## Table of elastic constant C12, longitudinal speed of sound and density for crystals of space group P3m1

This exercise uses calculated data for 7 crystals of space group P3m1. The table gives elastic constant C12, longitudinal speed of sound and density, obtained with SevenNet-l3i5 in SevenNet.

| crystal | C12 (GPa) | longitudinal speed of sound (km/s) | density (g/cm³) |
|---|---|---|---|
| TiMoN | 184.6 | 7.360 | 7.3 |
| LaLuSO2 | 64.0 | 3.455 | 5.8 |
| HfMoC | 127.7 | 5.395 | 11.1 |
| ZnHgS2 | 45.6 | 3.743 | 5.8 |
| La5YO9 | 122.0 | 4.889 | 6.4 |
| CoNiRuSi6 | 140.2 | 6.101 | 5.2 |
| Si7SnC8 | 151.0 | 9.676 | 3.8 |

A tendency appears when we sort by the elastic constant C12. As the elastic constant C12 becomes higher, the longitudinal speed of sound mostly becomes higher. An exception to the trend: TiMoN has a higher elastic constant C12 than Si7SnC8 (184.6 GPa against 151.0 GPa), but a lower longitudinal speed of sound (7.360 km/s against 9.676 km/s). Look at the column for the elastic constant C12. Its largest entry, 184.6 GPa, is that of TiMoN. Its smallest entry, 45.6 GPa, is that of ZnHgS2.